Bulk modulus, lattice parameter b, longitudinal speed of sound and Debye temperature for a set of crystals of space group P-1 that contain arsenic

We used MACE 0.3.16 with MACE-MPA-0 to calculate the bulk modulus, lattice parameter b, longitudinal speed of sound and Debye temperature of 8 crystals of space group P-1 that contain arsenic. The table shows the values.

| crystal | bulk modulus (GPa) | b (Å) | longitudinal speed of sound (km/s) | elastic Debye temperature (K) |
|---|---|---|---|---|
| PdPtAs4 | 99.47 | 4.82 | 4.416 | 285 |
| Li3InMo2As2O14 | 66.86 | 5.59 | 5.157 | 403 |
| Li3ScMo2As2O14 | 66.91 | 5.56 | 5.482 | 437 |
| Ca2MgAs2H4O10 | 75.85 | 5.98 | 6.188 | 509 |
| Fe2SbAsS2 | 126.32 | 5.88 | 6.059 | 482 |
| Li3GaMo2As2O14 | 71.33 | 5.53 | 5.380 | 430 |
| In2AsO5 | 81.65 | 6.60 | 4.865 | 367 |
| Y2Sc4As3Te3 | 68.13 | 7.04 | 4.793 | 320 |

The lattice parameter b ranges from 4.82 Å for PdPtAs4 to 7.04 Å for Y2Sc4As3Te3. In this set, the longitudinal speed of sound does not follow the lattice parameter b in any clear way.